**Effective electron mass and volume per atom across crystals that contain chlorine**

The table lists effective electron mass and volume per atom for 12 crystals that contain chlorine. We compute every value with PBEsol, running Quantum ESPRESSO. These calculations do not tell us whether all of these crystals can be made, and some of them exist only on paper.

| crystal | structure | electron mass (mₑ) | volume per atom (Å³) |
|---|---|---|---|
| CsPbIBrCl | Pmmm | 0.16 | 41.43 |
| Zn2BrCl3 | P-6m2 | 0.22 | 24.36 |
| Na2Cu3AgCl6 | P31m | 0.29 | 22.24 |
| Cs2AlInBr4Cl2 | I4/mmm | 0.35 | 32.95 |
| Li2CuCl3 | P-3m1 | 0.42 | 16.04 |
| Li4Cl3F | Pm-3m | 0.50 | 14.57 |
| Ba2BrClF2 | P4mm | 0.52 | 23.70 |
| CsRbSCl6 | P4_2/mmc | 0.59 | 27.80 |
| RbClO4 | P4_2/nmc | 0.59 | 17.56 |
| Ba2Cl2O | Cmmm | 0.59 | 27.18 |
| K2NiCl4 | P4/mmm | 1.34 | 27.58 |
| Ba2C2S2IN2Cl | Pm | 1.45 | 24.75 |

If we scan the effective electron mass column, Ba2C2S2IN2Cl comes out on top and CsPbIBrCl ends up at the bottom. If we plot effective electron mass against volume per atom for these crystals, we get no clear pattern. Ba2Cl2O and K2NiCl4 have almost the same volume per atom, 27.18 Å³ and 27.58 Å³, but their effective electron mass differs clearly: 0.59 mₑ against 1.34 mₑ.